### Indium vacancies compared by maximum shift of a host atom and outward shift of the neighbours

We calculated the maximum shift of a host atom and outward shift of the neighbours of 6 indium vacancies with LDA, running the calculations in SIESTA 5.4.2. The table gathers the results.

```
crystal     crystal structure                                                defect  max. shift of a host atom (Å)  mean outward shift of neighbours (Å)
LiInO                  P4/mmm                          In vacancy, cell of 23 atoms                           0.49                                 0.257
AlIn2SbP2               P-3m1                          In vacancy, cell of 23 atoms                           0.39                                 0.124
KIn9Ni2                P6/mmm  In vacancy (next to 8 In and 2 Ni), cell of 23 atoms                           0.25                                -0.069
In2Au2BiSb              P-4m2            In vacancy (site 1 of 2), cell of 23 atoms                           0.24                                 0.046
InN                 rock salt                          In vacancy, cell of 31 atoms                           0.15                                 0.154
InP                 rock salt                          In vacancy, cell of 31 atoms                           0.14                                 0.140
```

For maximum shift of a host atom, the table runs from 0.14 Å for the In vacancy in InP up to 0.49 Å for the In vacancy in LiInO. The outward shift of the neighbours and the maximum shift of a host atom do not follow each other in any clear way across these crystals.